### Table of elastic constant C11 and volume per atom for crystals that contain silver

Here we look at 14 crystals that contain silver. Their elastic constant C11 and volume per atom were calculated with PET-OMAD-S in UPET and are given in the table.

<table>
<tr><th>crystal</th><th>structure</th><th>C11 (GPa)</th><th>volume per atom (Å³)</th></tr>
<tr><td>AgW2O6</td><td>Fm-3m</td><td>538</td><td>12.683</td></tr>
<tr><td>AgRu3</td><td>P4/mmm</td><td>431</td><td>14.150</td></tr>
<tr><td>AgMo3</td><td>Pm-3n</td><td>406</td><td>15.420</td></tr>
<tr><td>InAg6Au</td><td>P4/mmm</td><td>146</td><td>17.188</td></tr>
<tr><td>AlAgAu</td><td>R3m</td><td>124</td><td>16.435</td></tr>
<tr><td>CuAgSn</td><td>I4/mmm</td><td>116</td><td>17.458</td></tr>
<tr><td>Ag3Au</td><td>Fm-3m</td><td>115</td><td>16.794</td></tr>
<tr><td>CuAg2PS4</td><td>I-4</td><td>95</td><td>19.243</td></tr>
<tr><td>ZnCuAgGeS4</td><td>I-4</td><td>95</td><td>19.480</td></tr>
<tr><td>Ag2O</td><td>Pn-3m</td><td>80</td><td>17.421</td></tr>
<tr><td>MgAg2SnS4</td><td>I-4</td><td>70</td><td>23.209</td></tr>
<tr><td>MgAgBi</td><td>half-Heusler</td><td>63</td><td>24.332</td></tr>
<tr><td>LiAgCl2</td><td>P4/mmm</td><td>63</td><td>19.053</td></tr>
<tr><td>K2InAgCl6</td><td>Fm-3m</td><td>53</td><td>27.047</td></tr>
</table>

Of the crystals in the table, K2InAgCl6 has the largest volume per atom, at 27.047 Å³, and AgW2O6 has the smallest volume per atom, at 12.683 Å³. Crystals with a larger volume per atom mostly have a lower elastic constant C11. The tendency does not hold everywhere. Compare ZnCuAgGeS4 and LiAgCl2: the volume per atom is 19.480 Å³ for ZnCuAgGeS4 and 19.053 Å³ for LiAgCl2, while the elastic constant C11 is 95 GPa for ZnCuAgGeS4 and 63 GPa for LiAgCl2, so the elastic constant C11 of ZnCuAgGeS4 is higher.